## The band gap and effective electron mass of crystals that contain germanium

Listed below are 16 crystals that contain germanium together with their band gap and effective electron mass, as calculated in VASP 6.6.1 at the LDA level. The crystal structures had been relaxed beforehand with a different method, r2SCAN. We include the mean atomic mass for comparison, but it is derived from the formula rather than from the calculations.

\begin{tabular}{lrrrr}
\hline
crystal & structure & mean atomic mass (u) & band gap (eV) & electron mass (mₑ) \\
\hline
ScGe3H3O6 & R3m & 27.84 & 1.85 & 0.84 \\
Si5GeN8 & I-4 & 23.22 & 3.58 & 0.66 \\
SiGeO4 & Fmmm & 27.45 & 4.02 & 0.54 \\
Si2GeO6 & C222 & 24.98 & 4.58 & 0.54 \\
SiGeO4 & P2\_1 & 27.45 & 4.37 & 0.54 \\
SiGeO4 & P6\_3mc & 27.45 & 4.30 & 0.51 \\
SiGeO4 & P2 & 27.45 & 4.25 & 0.51 \\
Al4GeO8 & C2/m & 23.73 & 3.97 & 0.42 \\
ZrGeO4 & Pmn2\_1 & 37.98 & 1.95 & 0.41 \\
Si2GeN4 & R3m & 26.40 & 2.51 & 0.37 \\
Ca2SiGeO6 & Fm-3m & 27.69 & 2.12 & 0.31 \\
Ga2Ge2O7 & C2/c & 36.06 & 2.71 & 0.30 \\
Zn4SiGeO8 & P3m1 & 35.02 & 1.89 & 0.29 \\
ZrTiGe2O6 & P4/mmm & 38.03 & 1.46 & 0.29 \\
In2Ge2O7 & C2/m & 44.26 & 1.96 & 0.24 \\
Mg2GeSnAs2P2 & C2 & 56.47 & 0.95 & 0.09 \\
\hline
\end{tabular}

As a general trend, a crystal with a larger band gap tends to have a lower mean atomic mass. Compare SiGeO4 (P2_1) with Si5GeN8. The band gap is 4.37 eV for SiGeO4 (P2_1) and 3.58 eV for Si5GeN8, so SiGeO4 (P2_1) has the larger band gap, but its mean atomic mass is higher: 27.45 u against 23.22 u. SiGeO4 (P6_3mc) also departs from the pattern when set against Al4GeO8: its band gap is larger (4.30 eV against 3.97 eV), yet its mean atomic mass is higher (27.45 u against 23.73 u).